The table lists the volume per atom, density and minimum direct gap of 17 crystals that contain tellurium, calculated with SCAN+rVV10 in VASP. The mean atomic mass is not a result of the calculations. It follows directly from the chemical formula.

| crystal | structure | mean atomic mass (u) | volume per atom (Å³) | density (g/cm³) | minimum direct gap (eV) |
|---|---|---|---|---|---|
| Mg2TeSe | I-42d | 64 | 29.378 | 3.6 | 2.958 |
| MgTe | P4_2/mnm | 76 | 34.697 | 3.6 | 2.988 |
| Te2C | rutile | 89 | 35.515 | 4.2 | 1.174 |
| Te2C | Pa-3 | 89 | 34.917 | 4.2 | 1.380 |
| Te2C | Pbcn | 89 | 33.864 | 4.4 | 0.912 |
| Te2C | Cmce | 89 | 33.043 | 4.5 | 0.758 |
| Al3CuAs2Te2 | P-4m2 | 69 | 24.657 | 4.6 | 0.991 |
| ScSiTe3 | P-31m | 91 | 30.567 | 5.0 | 1.174 |
| LiIn3Sb2Te2 | P-4m2 | 106 | 33.455 | 5.3 | 0.383 |
| Cd2TeSe | I-42d | 108 | 31.267 | 5.7 | 0.909 |
| ZnTe | zinc blende | 96 | 27.792 | 5.8 | 1.655 |
| ZnCd2Te3 | Imm2 | 112 | 32.084 | 5.8 | 1.105 |
| CdAg2SiTe4 | I-42m | 108 | 30.608 | 5.9 | 0.486 |
| GaAgTe2 | I-42d | 108 | 29.853 | 6.0 | 0.481 |
| TeO2 | P4_12_12 | 53 | 14.438 | 6.1 | 3.346 |
| Cd2HgTe3 | Imm2 | 135 | 34.196 | 6.5 | 0.313 |
| ScRhTe | half-Heusler | 92 | 20.114 | 7.6 | 0.527 |

Of all crystals in the table, TeO2 has the largest minimum direct gap, at 3.346 eV. Cd2HgTe3 has the smallest, at 0.313 eV. The mean atomic mass and the minimum direct gap tend to change in opposite directions: crystals with a higher mean atomic mass mostly have a smaller minimum direct gap. This does not hold for ZnTe and Al3CuAs2Te2: ZnTe has the higher mean atomic mass of the two, 96 u compared with 69 u, while its minimum direct gap of 1.655 eV is larger than the 0.991 eV of Al3CuAs2Te2. The same kind of exception occurs for ZnCd2Te3 and ScRhTe. Although ZnCd2Te3 has the higher mean atomic mass of the two (112 u against 92 u), its minimum direct gap is larger: 1.105 eV against 0.527 eV.